Overview of the mean nearest-neighbour distance and density of crystals of space group Imm2

Using UPET with PET-OMat-S+D3(BJ), I obtained the mean nearest-neighbour distance and density of 8 crystals of space group Imm2, listed in the table below. The mean atomic mass in the table is not a result of the calculations but follows directly from the chemical formula.

<table>
<tr><th>crystal</th><th>mean nearest-neighbour distance (Å)</th><th>mean atomic mass (u)</th><th>density (g/cm³)</th></tr>
<tr><td>ZnHg4Se3S2</td><td>2.506</td><td>117</td><td>7.32</td></tr>
<tr><td>Cd3Te2Se</td><td>2.712</td><td>112</td><td>5.70</td></tr>
<tr><td>ZnHg2TeS2</td><td>2.461</td><td>110</td><td>6.89</td></tr>
<tr><td>AlGaInSb3</td><td>2.696</td><td>96</td><td>5.17</td></tr>
<tr><td>Zn5Te4Se</td><td>2.564</td><td>92</td><td>5.63</td></tr>
<tr><td>AlGa6InSb6As2</td><td>2.593</td><td>90</td><td>5.31</td></tr>
<tr><td>Ga3SbAs2</td><td>2.490</td><td>80</td><td>5.37</td></tr>
<tr><td>AlGa2P3</td><td>2.357</td><td>43</td><td>3.55</td></tr>
</table>

Looking at the mean atomic masses and densities together, a higher mean atomic mass is mostly accompanied by a higher density. The tendency does not hold for AlGaInSb3 and Ga3SbAs2. The mean atomic mass of AlGaInSb3 is higher (96 u, against 80 u for Ga3SbAs2). Its density is lower (5.17 g/cm³, against 5.37 g/cm³).

I attribute the lower density of AlGaInSb3 to the space its atoms occupy. Its volume per atom is 30.9 Å³, while that of Ga3SbAs2 is 24.8 Å³, and this difference more than offsets the higher mean atomic mass of AlGaInSb3. Averaged over the 3 crystals that contain zinc, the density is 6.61 g/cm³. For the remaining crystals, the mean is 5.02 g/cm³.